## Lattice parameter a, density and Fermi velocity of crystals with the half-Heusler structure

The values in the table are computed ones: the lattice parameter a, density and Fermi velocity of 19 crystals with the half-Heusler structure, from PBE runs in CP2K 2026.2. The mean atomic mass is included for reference and is simply worked out from the formula of each crystal.

\begin{tabular}{lrrrr}
\hline
crystal & mean atomic mass (u) & a (Å) & density (g/cm³) & mean Fermi velocity (×10⁵ m/s) \\
\hline
MnIrSb & 122.97 & 6.1527 & 10.5 & 4.21 \\
MnPtP & 93.66 & 5.8691 & 9.2 & 5.35 \\
IrMoSi & 105.42 & 5.8507 & 10.5 & 3.83 \\
AlGaCu & 53.42 & 5.8042 & 5.4 & 11.48 \\
AlInHg & 114.13 & 6.7308 & 7.5 & 10.99 \\
VNiSi & 45.91 & 5.4816 & 5.6 & 1.32 \\
AlInPd & 82.74 & 6.2430 & 6.8 & 11.16 \\
MgCuSb & 69.87 & 6.3173 & 5.5 & 6.86 \\
CuAgO & 62.47 & 5.5183 & 7.4 & 1.24 \\
MnPtSb & 123.93 & 6.2772 & 10.0 & 6.64 \\
AlCuIr & 94.25 & 5.7030 & 10.1 & 4.78 \\
GaAuSi & 98.26 & 6.0970 & 8.6 & 10.30 \\
VPtSi & 91.37 & 5.8269 & 9.2 & 1.57 \\
CuPtSb & 126.80 & 6.1865 & 10.7 & 7.71 \\
AlInAu & 112.92 & 6.3703 & 8.7 & 11.82 \\
HfFeSe & 104.44 & 5.8079 & 10.6 & 2.11 \\
NiSiAs & 53.90 & 5.7044 & 5.8 & 5.79 \\
MnPtAs & 108.31 & 6.0278 & 9.9 & 6.20 \\
HfCoSi & 88.50 & 5.7789 & 9.1 & 1.74 \\
\hline
\end{tabular}

A higher mean atomic mass is usually found in the crystals with a higher density, although not in every case. The tendency does not hold for AlCuIr and AlInHg. The density of AlCuIr is higher, 10.1 g/cm³ compared with 7.5 g/cm³, but its mean atomic mass, 94.25 u, is lower than that of AlInHg, 114.13 u. It can seem odd that AlInHg is less dense than AlCuIr while having heavier atoms. The explanation is the volume per atom, 25.4 Å³ for AlInHg against 15.5 Å³ for AlCuIr. The highest density belongs to CuPtSb (10.7 g/cm³), the lowest density to AlGaCu (5.4 g/cm³).